Computed band gap and mean nearest-neighbour distance: crystals of space group P4/mbm that contain oxygen

Below are band gap and mean nearest-neighbour distance of 12 crystals of space group P4/mbm that contain oxygen. All values were calculated with LDA in SIESTA 5.4.2.

| crystal | band gap (eV) | mean nearest-neighbour distance (Å) |
|---|---|---|
| LiNbO3 | 1.629 | 2.035 |
| AgSbO3 | 0.000 | 2.094 |
| NaTaO3 | 2.188 | 2.062 |
| Sr2NbRuO6 | 0.000 | 2.073 |
| NaNbO3 | 1.565 | 2.066 |
| SrTiO3 | 1.807 | 2.089 |
| SrZrO3 | 3.170 | 2.172 |
| Sr2HfRuO6 | 0.000 | 2.094 |
| AgNbO3 | 0.667 | 2.070 |
| LiTaO3 | 2.260 | 2.031 |
| Sr2ZrHfO6 | 3.847 | 2.155 |
| Sr2ZrRuO6 | 0.000 | 2.100 |

Here the mean nearest-neighbour distance says little about the band gap. For AgSbO3 and SrTiO3 the mean nearest-neighbour distance is close, 2.094 Å and 2.089 Å, while the band gap is clearly apart, 0.000 eV and 1.807 eV.